# Data set: mean nearest-neighbour distance and density of crystals of three elements

The table below gives calculated mean nearest-neighbour distance and density for 13 crystals of three elements, obtained with LDA as implemented in SIESTA.

| crystal | structure | mean nearest-neighbour distance (Å) | density (g/cm³) |
|---|---|---|---|
| LiCd2Ag3 | P-3m1 | 2.7428 | 9.3 |
| Si3Ge2C | Cmc2_1 | 2.0635 | 4.0 |
| Pd4Se3O | I-42m | 2.2061 | 7.9 |
| TaNbP2 | C2 | 2.4985 | 9.1 |
| Sc3CoC4 | Immm | 1.8561 | 4.8 |
| TaBiC2 | P3m1 | 2.1685 | 10.1 |
| ZrInCu2 | Heusler | 2.7173 | 9.0 |
| CuAg5Sn6 | P-3m1 | 2.7184 | 8.6 |
| MgAl2O4 | R3m | 1.8548 | 3.7 |
| ScGaN2 | R-3m | 2.1521 | 5.9 |
| CoPtSi2 | Pm | 2.2912 | 10.0 |
| ZrHfO4 | I-4m2 | 2.0431 | 6.7 |
| SrGa2Ir3 | P6/mmm | 2.6340 | 12.9 |

Sorting the table by density shows that the mean nearest-neighbour distance is mostly larger where the density is higher, though not in every case. The trend does not hold for TaBiC2 and CuAg5Sn6. Although TaBiC2 has the higher density of the two (10.1 g/cm³ versus 8.6 g/cm³), its mean nearest-neighbour distance of 2.1685 Å is smaller than that of CuAg5Sn6 (2.7184 Å). Of the crystals listed, MgAl2O4 has the lowest density (3.7 g/cm³) and SrGa2Ir3 the highest (12.9 g/cm³).